### Computed density of states near the Fermi level, net spin moment per atom and work function for a set of films that contain silicon

Listed below are 13 films that contain silicon and their density of states near the Fermi level, net spin moment per atom and work function, each computed in CP2K with LDA. The geometries were taken from an earlier relaxation with PBEsol.

```
crystal           crystal structure                    film  DOS within 0.2 eV of the Fermi level (states/eV per atom)  net moment per atom (μB)  work function (eV)
CoNiSi2(110)                   Pmm2                   4.3 Å                                                        0.8                       0.0               5.121
Co3Si(0001)                P6_3/mmc                   3.9 Å                                                        1.2                       1.0               4.921
LaMn2Si2(101)                I4/mmm                   3.7 Å                                                        1.0                       1.2               4.831
Fe5Si2Ge3(10-10)                  –  7 Å, Si at the surface                                                        0.7                       0.8               4.780
Ti2VSi3(010)                   Amm2                   3.7 Å                                                        1.2                       0.0               4.724
MnCdCoSi(110)                  P4mm                   7.8 Å                                                        0.7                       0.8               4.650
ZrCoNiSi2(100)                I-4m2                   7.4 Å                                                        0.8                       0.0               4.597
VSi2(0001)                   P6_222                  10.5 Å                                                        0.7                       0.1               4.554
Mn2CdSi(110)                 P4/mmm                   7.7 Å                                                        0.7                       1.3               4.533
MnCo2Si(110)                Heusler                   3.9 Å                                                        0.9                       1.1               4.527
MnAl2Si(10-10)             P6_3/mmc                   6.9 Å                                                        0.6                       0.3               4.370
MnSi(001)                     P2_13                   9.0 Å                                                        0.6                       0.8               4.271
TiVSi2(010)                    Cmmm                   6.3 Å                                                        0.8                       0.1               4.180
```

When the net spin moment per atom is compared with the work function across the table, no systematic trend emerges. For VSi2(0001) and Mn2CdSi(110), the work functions agree closely (4.554 eV and 4.533 eV), while the net spin moment per atom is 0.1 μB for the first and 1.3 μB for the second. Separating the 3 crystals that contain vanadium from the others gives mean net spin moments per atom of 0.1 μB and 0.7 μB, respectively.